Results on ionisation energy and surface energy for films that contain phosphorus

Listed below are the ionisation energy and surface energy of 11 films that contain phosphorus. All values are calculated, with PBEsol as the method and the unnamed code as the program.

```
crystal            crystal structure    film  ionisation energy (eV)  surface energy (J/m²)
NaPN2(110)                     I-42d   7.0 Å                   5.218                    1.5
RhP2(100)                     P2_1/c  15.8 Å                   5.281                    1.3
AlGaAsP(010)                      Cm   5.9 Å                   5.368                    0.9
Al2GaIn2P5(11-20)                R3m   6.0 Å                   5.475                    0.8
Al2GaAs2P(11-20)                P3m1   7.9 Å                   5.359                    0.8
GaIn2AsP2(010)                    Cc   6.2 Å                   5.227                    0.7
AlGa3P2N2(010)                    Cm   3.5 Å                   5.814                    0.7
Ga2InP3(10-10)                P6_3mc  10.2 Å                   5.065                    0.6
In5P3N2(11-20)                   R3m   7.8 Å                   5.245                    0.5
InHgPSe(11-20)                   R3m   8.4 Å                   5.375                    0.4
B2PN(11-20)                     P3m1   5.8 Å                   5.305                   -0.2
```

The ionisation energy ranges from 5.065 eV for Ga2InP3(10-10) to 5.814 eV for AlGa3P2N2(010). The values of surface energy and ionisation energy do not appear to be related in any systematic way here.